**Computed formation energy and band gap of crystals that contain fluorine**

Here are 15 crystals that contain fluorine. For each one we give the formation energy and band gap, calculated with PBEsol in VASP.

\begin{tabular}{lrrr}
\hline
crystal & structure & formation energy (eV/atom) & band gap (eV) \\
\hline
CaCdF4 & R-3m & -3.07 & 4.336 \\
Rb4VGaF12 & P-3m1 & -2.84 & 1.203 \\
K2ZnF4 & I4/mmm & -2.62 & 4.249 \\
RbKMn2F6 & Fm-3m & -2.55 & 2.484 \\
LiTlGeF6 & F-43m & -2.46 & 4.351 \\
Sr2CdSe2F2 & P-4m2 & -2.44 & 1.887 \\
Mg3In2O5F2 & I4/mmm & -1.99 & 0.158 \\
Li3AgAuF5 & Imm2 & -1.99 & 0.000 \\
MnInF3 & R3m & -1.99 & 1.074 \\
KClF2 & R-3m & -1.71 & 3.312 \\
Sc2In2As3F3 & C2 & -1.66 & 0.167 \\
W2F5 & P4/mmm & -1.28 & 0.000 \\
VSnN2F2 & Pm & -1.23 & 0.000 \\
Na2PF & P3 & -1.21 & 0.000 \\
Hg2PF & R3m & -0.37 & 0.000 \\
\hline
\end{tabular}

The formation energy spans a range from -3.07 eV/atom for CaCdF4 to -0.37 eV/atom for Hg2PF. Compare the band gap with the formation energy. On the whole, a larger band gap comes with a lower formation energy. The tendency does not always hold. For LiTlGeF6 the band gap is 4.351 eV, for Rb4VGaF12 it is 1.203 eV. The formation energy of LiTlGeF6 is -2.46 eV/atom, which is higher than the -2.84 eV/atom of Rb4VGaF12.